### Comparing band gaps among crystals that contain germanium

For 10 crystals that contain germanium, the band gaps were computed with LDA. The program used was GPAW 26.7.0 with local orbitals. The table summarises the results. These calculations start from crystal structures that had been relaxed with rev-vdW-DF2. The mean atomic mass given in the table is not a result of the calculations. It follows directly from the chemical formula.

```
crystal            mean atomic mass (u)  band gap (eV)
Ge4Se3S (P2_1)                       70          0.723
GeBiSb3Te7 (P3m1)                   128          0.184
In2Ge2O5 (P-3m1)                     51          0.281
MgGeO2 (Pnma)                        32          1.176
GePb6C5 (P3m1)                      115          0.000
GeBiSb3Se7 (P3m1)                   100          0.000
ZnGeTeSe (P-6m2)                     86          0.000
AlGe2SbTe5 (P3m1)                   104          0.000
GeSe (Cmcm)                          76          0.390
GeSnTeSe (R3m)                       99          0.361
```

It is useful to divide the table into two groups. For the 3 crystals that contain antimony, the mean band gap is 0.061 eV. For the other crystals it is 0.419 eV. Broadly speaking, the band gap decreases as the mean atomic mass increases in this set, so that a higher mean atomic mass generally means a smaller band gap. Not every crystal fits this picture. For GeBiSb3Te7 the mean atomic mass is 128 u, which is higher than the 100 u of GeBiSb3Se7, but for GeBiSb3Se7 the band gap is 0.000 eV, and that of GeBiSb3Te7, 0.184 eV, is larger.

It is worth knowing that LDA usually gives band gaps smaller than those found in measurements. These results do not settle whether each crystal can be made in practice. Some of the crystals considered here exist only on paper.